For this part of the work we calculated the change in volume per atom and distance to the site's neighbours of 7 indium-doped crystals, using PBEsol as implemented in Quantum ESPRESSO 7.5, and the results are collected in the table below.

| crystal | crystal structure | defect | change in volume (%) | mean distance to neighbours (Å) |
|---|---|---|---|---|
| Li2CdPb | Heusler | In-doped, cell of 32 atoms | 0.6 | 2.94 |
| CdGeP2 | R3m | In-doped, cell of 28 atoms | 0.7 | 2.59 |
| AlGa5P6 | P3m1 | In-doped, cell of 36 atoms | 1.3 | 2.51 |
| MoSiC2 | R3m | In-doped, cell of 28 atoms | 3.0 | 2.20 |
| Ba2HfPbO6 | P4/mmm | In-doped, cell of 40 atoms | -0.3 | 2.14 |
| Ba2ZrSnO6 | P4/mmm | In-doped, cell of 40 atoms | 0.6 | 2.13 |
| GeSnO4 | Cmmm | In-doped, cell of 24 atoms | 4.8 | 2.13 |

Knowing the change in volume per atom of a crystal in this table tells us little about its distance to the site's neighbours. Among these crystals, In-doped GeSnO4 has the largest change in volume per atom, at 4.8 %, while In-doped Ba2HfPbO6 has the smallest, at -0.3 %.